Table of surface energy and mean nearest-neighbour distance for films with (100) faces that contain arsenic

Below are 14 films with (100) faces that contain arsenic with their surface energy and mean nearest-neighbour distance. All values are calculated, with PET-OMat-S+D3(BJ) in UPET.

```
crystal          crystal structure    film  surface energy (J/m²)  mean nearest-neighbour distance (Å)
K5Sr2As3(100)               I4/mmm   8.1 Å                   0.49                                3.257
Ba2CdAs2(100)               Cmc2_1   4.6 Å                   0.68                                2.842
KMgAs(100)                  P4/nmm   6.9 Å                   0.72                                2.857
Ga3SbAs2(100)                I-4m2   8.4 Å                   0.72                                2.495
AlGa2Sb2As(100)               Imm2   8.6 Å                   0.73                                2.561
Ga6Sb2AsP3(100)                 C2   6.1 Å                   0.76                                2.413
AlGa2As2N(100)               I-4m2   7.6 Å                   0.80                                2.193
AlGa2SbAs2(100)              I-4m2   6.3 Å                   0.81                                2.501
AlIn2AsP2(100)                Imm2   6.2 Å                   0.89                                2.439
Al4GaAs5(100)                 Imm2   6.0 Å                   0.96                                2.447
AlGa4As5(100)                  I-4   9.0 Å                   1.06                                2.504
NbAsP(100)                    C2/m   4.0 Å                   1.71                                2.524
NbAs2(100)                    C2/m  12.3 Å                   1.74                                2.606
TaAs(100)                   I4_1md   8.6 Å                   2.94                                2.570
```

The mean nearest-neighbour distance and the surface energy do not appear to be related in any clear way here. The mean nearest-neighbour distance ranges from 2.193 Å for AlGa2As2N(100) to 3.257 Å for K5Sr2As3(100). With a mean nearest-neighbour distance of 2.561 Å for AlGa2Sb2As(100) and 2.570 Å for TaAs(100), the two are close in mean nearest-neighbour distance. Their surface energy, however, is 0.73 J/m² and 2.94 J/m².